### Volumes per atom of crystals of three elements, calculated

The table gives volumes per atom of 15 crystals of three elements. These are calculated values, obtained with PBE in VASP 6.6.1. Mean atomic mass is included for reference. It is derived from the formula alone.

| crystal | volume per atom (Å³) | mean atomic mass (u) |
|---|---|---|
| Sc2Ta3O (P-4m2) | 17.80 | 108.1 |
| SnBrCl3 (P4mm) | 38.18 | 61.0 |
| WGeCl3 (cubic perovskite) | 24.65 | 72.6 |
| Mn2Te3S (P4mm) | 27.45 | 87.5 |
| VAl4N5 (P-1) | 8.54 | 22.9 |
| TaSiO4 (F-43m) | 9.99 | 45.5 |
| PtSi3Ge2 (Cmmm) | 20.38 | 70.8 |
| SnBi2O (P-3m1) | 23.45 | 138.2 |
| Ca2Ag2O (Fd-3m) | 25.82 | 62.4 |
| ZrSnSe3 (P4mm) | 31.25 | 89.4 |
| PtReB (P-6m2) | 13.22 | 130.7 |
| Li3Si5P (P6/mmm) | 22.97 | 21.4 |
| SrSiSn (P4/nmm) | 29.74 | 78.1 |
| K2Sc4Si (P6/mmm) | 28.40 | 40.9 |
| Cd3TeSe2 (P6mm) | 27.62 | 103.8 |

No clear link between the mean atomic mass and the volume per atom appears in these results.